## Crystals of space group F-43m: mean nearest-neighbour distance, formation energy and density

Here we turn to 7 crystals of space group F-43m. Their mean nearest-neighbour distance, formation energy and density, as calculated with PBEsol in VASP 6.6.1, are listed in the table that follows. The column for the mean atomic mass requires no calculation, as it is given by the formula of each crystal.

```
crystal     mean nearest-neighbour distance (Å)  formation energy (eV/atom)  mean atomic mass (u)  density (g/cm³)
TaNbW4                                     2.78                       0.104                168.20            16.33
BeFeNiSi                                   2.32                      -0.562                 37.91             6.58
Ge7Sn8C                                    2.52                       0.207                 91.88             5.70
NaInFe4O8                                  2.02                      -1.257                 34.94             5.10
AlInBi2                                    2.80                       0.094                139.94             6.66
CaMgAgN                                    2.79                       0.195                 46.57             4.61
BaLaAgTeO6                                 2.16                      -1.904                 60.77             7.03
```

We can see a general tendency here: where the density is higher, the mean atomic mass is mostly higher as well. The tendency does not hold for BeFeNiSi and Ge7Sn8C. With a higher density (6.58 g/cm³ against 5.70 g/cm³), BeFeNiSi still has a lower mean atomic mass (37.91 u against 91.88 u). One might expect Ge7Sn8C, with its heavier atoms, to be denser than BeFeNiSi. It is less dense because its volume per atom is 26.76 Å³, compared with 9.56 Å³ for BeFeNiSi, and density is the mean atomic mass divided by this volume. The density is highest for TaNbW4, where it reaches 16.33 g/cm³, and lowest for CaMgAgN, where it comes to 4.61 g/cm³.